The table lists density of states near the Fermi level, distance to the site's neighbours and change in volume per atom for 10 point defects in crystals that contain zirconium. We compute all values with PBEsol in the unnamed code.

| crystal | crystal structure | defect | DOS within 0.4 eV of the Fermi level (states/eV per atom) | mean distance to neighbours (Å) | change in volume (%) |
|---|---|---|---|---|---|
| Ba3ZrNb2O9 | P-3m1 | 16.7% Bi | 0.2 | 2.26 | 3.4 |
| ZrNb3C4 | R-3m | Ti-doped, cell of 32 atoms | 0.3 | 2.23 | −1.3 |
| ZrV2 | I4_1/amd | Na-doped, +2.4% biaxial strain in the (001) plane, cell of 24 atoms | 1.5 | 3.20 | 2.2 |
| ZrHfSi2 | P2_1/m | Ga-doped, cell of 32 atoms | 0.3 | 2.72 | 0.5 |
| YZrHf2 | Pmm2 | 12.5% W | 1.0 | 3.16 | −2.1 |
| ZrHf4Ti2IrSi8 | Pm | 25% Na | 0.4 | 2.74 | 1.2 |
| ZrHfCN | R3m | 25% Pb | 0.3 | 2.46 | 4.8 |
| ZrN | rock salt | Hf-doped, cell of 32 atoms | 0.3 | 2.24 | −0.2 |
| ZrTi3Si4 | Pm | 12.5% Al | 0.4 | 2.65 | 1.6 |
| Zr5Si3 | P6_3/mcm | As-doped, cell of 32 atoms | 0.5 | 2.92 | 0.0 |

The table shows the distance to the site's neighbours mostly following the density of states near the Fermi level: higher density of states near the Fermi level, larger distance to the site's neighbours. Compare Ti-doped ZrNb3C4 with Ba3ZrNb2O9 with 16.7% Bi: the density of states near the Fermi level of Ti-doped ZrNb3C4 is higher (0.3 states/eV per atom against 0.2 states/eV per atom), and still its distance to the site's neighbours is smaller, at 2.23 Å against 2.26 Å. The distance to the site's neighbours is largest for Na-doped ZrV2 (3.20 Å) and smallest for Ti-doped ZrNb3C4 (2.23 Å).